## Calculated outward shift of the neighbours and maximum shift of a host atom of point defects in crystals that contain titanium

The following table gives 10 point defects in crystals that contain titanium together with their outward shift of the neighbours and maximum shift of a host atom, as obtained from PET-OMat-S calculations run in UPET 0.3.1.

```
crystal     crystal structure                                                                        defect  mean outward shift of neighbours (Å)  max. shift of a host atom (Å)
TiS                   WC type                                            Ti-on-S antisite, cell of 36 atoms                                 0.097                          0.209
TiSi                     Pnma                                                  Si vacancy, cell of 31 atoms                                -0.025                          0.151
Ti2SiGe                  Pmmm  Ti-on-Si antisite, −1.2% biaxial strain in the (100) plane, cell of 32 atoms                                -0.013                          0.191
TiMoN2                   P3m1                                     N vacancy (site 4 of 4), cell of 31 atoms                                 0.056                          0.081
Hf2Ti2CN3                 R3m                            Ti vacancy (next to 3 C and 3 N), cell of 31 atoms                                 0.082                          0.099
ZrTi2N3                I4/mmm                                                  Ti vacancy, cell of 29 atoms                                 0.093                          0.150
TiTa3Si8                 C222                                   Ta vacancy (10-fold site), cell of 23 atoms                                -0.074                          0.183
Hf3TiN4                 Pm-3m                                           Ti-on-Hf antisite, cell of 32 atoms                                -0.011                          0.071
TiCoSi2Ge2                R3m                                   Si vacancy (10-fold site), cell of 23 atoms                                -0.041                          0.494
TiTa2NbCo8               P3m1                                    Co vacancy (site 3 of 4), cell of 35 atoms                                -0.082                          0.110
```

The outward shift of the neighbours is largest for the Ti-on-S antisite in TiS (0.097 Å) and smallest for the Co vacancy in TiTa2NbCo8 (-0.082 Å). The outward shift of the neighbours and the maximum shift of a host atom seem to vary independently in this set of crystals, with no clear pattern linking them. If we separate out the 4 crystals that contain nitrogen, their outward shift of the neighbours averages 0.055 Å, against -0.023 Å for the others.